## Table of crystals that contain oxygen with band gap, density and volume per atom

The table holds 12 crystals that contain oxygen. It lists their band gap, density and volume per atom. VASP was used to compute these with PBE. Unlike the other values, the mean atomic mass is not computed. It comes from the formula alone.

| crystal | structure | band gap (eV) | density (g/cm³) | mean atomic mass (u) | volume per atom (Å³) |
|---|---|---|---|---|---|
| CaLaTa2O6 | Fm-3m | 0.00 | 8.0 | 63.7 | 13.3 |
| Ru3WO8 | Cmmm | 0.00 | 7.8 | 51.3 | 10.9 |
| InAg2AuO2 | P2_1/m | 0.00 | 7.7 | 93.3 | 20.1 |
| TiTa2RuO8 | P2/m | 0.00 | 7.7 | 53.2 | 11.5 |
| Sn3PbO8 | Cmmm | 0.00 | 7.3 | 57.6 | 13.1 |
| Ba2LiReO6 | Fm-3m | 1.83 | 6.8 | 56.4 | 13.7 |
| TaNb3O8 | C2/m | 0.00 | 6.8 | 49.0 | 12.0 |
| ScZnGaO4 | R3m | 2.26 | 4.9 | 34.9 | 11.7 |
| Y2Ti2O7 | Fd-3m | 2.78 | 4.9 | 35.0 | 11.9 |
| RbScO2 | P6_3/mmc | 3.46 | 4.5 | 40.6 | 15.0 |
| GeSn3O8 | P3m1 | 1.39 | 2.8 | 46.4 | 27.3 |
| SiCO4 | R-3m | 5.61 | 2.1 | 17.3 | 13.6 |

The highest density belongs to CaLaTa2O6, with 8.0 g/cm³. The lowest belongs to SiCO4, with 2.1 g/cm³. The band gap mostly falls as the density grows. A few crystals may break this pattern. Y2Ti2O7 and GeSn3O8 go against this tendency. Y2Ti2O7 has the higher density, 4.9 g/cm³ against 2.8 g/cm³. Yet its band gap is larger, 2.78 eV against 1.39 eV. Consider the 3 crystals that contain tantalum. On average their density is 7.5 g/cm³. The other crystals average 5.4 g/cm³.